### The maximum gap near the Fermi level, change in volume per atom and distance to the site's neighbours of point defects in crystals that contain oxygen

Listed below are 7 point defects in crystals that contain oxygen together with their maximum gap near the Fermi level, change in volume per atom and distance to the site's neighbours, as calculated in the unnamed code at the r2SCAN level.

```
crystal	crystal structure	defect	max. gap near the Fermi level (eV)	change in volume (%)	mean distance to neighbours (Å)
TiO2	rutile	12.5% La	2.92	15.79	2.38
CaSb2O6	P-31m	16.7% N	1.80	2.10	2.07
SrSnO3	Imma	16.7% S	1.54	12.46	2.48
Bi2SeO2	I4/mmm	Pd-doped, cell of 25 atoms	1.21	4.06	2.53
AlAgO2	P6_3/mmc	25% As	1.05	6.11	2.12
WO3	P6/mmm	Te-doped, cell of 24 atoms	1.03	-0.76	1.90
BaBiO3	C2/m	Y-doped, cell of 30 atoms	0.28	-0.57	2.29
```

As a general trend, a crystal with a larger change in volume per atom tends to have a larger maximum gap near the Fermi level too. One case running against this is AlAgO2 with 25% As, whose change in volume per atom (6.11 %) exceeds that of CaSb2O6 with 16.7% N (2.10 %) while its maximum gap near the Fermi level (1.05 eV) is smaller than that of CaSb2O6 with 16.7% N (1.80 eV). The maximum gap near the Fermi level ranges from 0.28 eV for Y-doped BaBiO3 up to 2.92 eV for TiO2 with 12.5% La.